For this screening we calculated the effective electron mass and mean nearest-neighbour distance of 15 crystals that contain magnesium using r2SCAN as implemented in VASP, and the results are collected in the table. The mean atomic mass listed for each crystal is fixed by its formula and is not an outcome of the calculations.

```
crystal      structure  electron mass (mₑ)  mean atomic mass (u)  mean nearest-neighbour distance (Å)
MgGeSb2          I-42d                 0.1                    85                                2.697
MgCd6Te6Se          Cm                 0.1                   110                                2.775
Mg3Zn3Ga4N8         C2                 0.2                    37                                1.981
MgZn7Se2S6        P3m1                 0.2                    52                                2.353
Mg3Te2Se          P3m1                 0.2                    68                                2.679
MgZn4O5           R-3m                 0.2                    37                                2.124
Mg2TeSe           R-3m                 0.3                    64                                2.825
Sr4MgZnN4         Cmmm                 0.3                    50                                2.168
MgZnO2            P3m1                 0.3                    30                                1.971
MgCdSiGeO6          R3                 0.3                    33                                1.879
MgZnSiO4            Cm                 0.4                    26                                1.731
Ba2MgGe2O7     P-42_1m                 0.4                    46                                1.925
Mg2HfGeO6           Cc                 0.4                    40                                1.862
Mg2SiGeO6           Cc                 0.5                    25                                1.740
MgZrO3            P4mm                 0.5                    33                                2.010
```

There is a general tendency for a larger mean nearest-neighbour distance to come with a higher mean atomic mass, with some exceptions. Not every crystal fits, though. Mg2HfGeO6 has a mean atomic mass of 40 u against 33 u for MgZrO3, but its mean nearest-neighbour distance, at 1.862 Å, is smaller than the 2.010 Å of MgZrO3.

We also see an exception in Ba2MgGe2O7 compared with MgZn4O5. At 46 u, Ba2MgGe2O7 has a higher mean atomic mass than MgZn4O5 (37 u), but a smaller mean nearest-neighbour distance (1.925 Å against 2.124 Å). The largest mean nearest-neighbour distance belongs to Mg2TeSe and the smallest mean nearest-neighbour distance to MgZnSiO4, with 2.825 Å and 1.731 Å respectively.